## Density, elastic constant C12 and elastic constant C11 for a set of crystals of four elements

Using MACE with MACE-MPA-0, the density, elastic constant C12 and elastic constant C11 were calculated for 8 crystals of four elements, and the table below gives the values.

| crystal | density (g/cm³) | C12 (GPa) | C11 (GPa) |
|---|---|---|---|
| TaWMoN3 (P-6) | 12.89 | 369.5 | 369.6 |
| CsYHf2O6 (P4/mmm) | 7.90 | 102.7 | 279.8 |
| BaSr2Sn3O9 (P-3m1) | 6.36 | 85.4 | 242.6 |
| HfTiPb2O6 (P4mm) | 8.76 | 75.1 | 240.1 |
| Mn6GePbC2 (P4/mmm) | 8.49 | 64.8 | 223.8 |
| CdPtRhBi (F-43m) | 13.33 | 115.7 | 105.2 |
| GaIn2Sb2As (P3m1) | 5.36 | 32.1 | 79.6 |
| MgCdHg8Se10 (P3m1) | 6.87 | 34.9 | 57.9 |

A tendency can be seen for the density to be higher in crystals whose elastic constant C12 is higher. CsYHf2O6 and HfTiPb2O6 run against this tendency: the elastic constant C12 of CsYHf2O6 is higher (102.7 GPa against 75.1 GPa), yet its density is lower (7.90 g/cm³ against 8.76 g/cm³). In the comparison of BaSr2Sn3O9 with Mn6GePbC2, the tendency is broken once more. Here BaSr2Sn3O9 has the higher elastic constant C12 of the two, at 85.4 GPa against 64.8 GPa, whereas its density of 6.36 g/cm³ is lower than the 8.49 g/cm³ of Mn6GePbC2. CdPtRhBi has the highest density in the table, 13.33 g/cm³, and GaIn2Sb2As the lowest density, 5.36 g/cm³.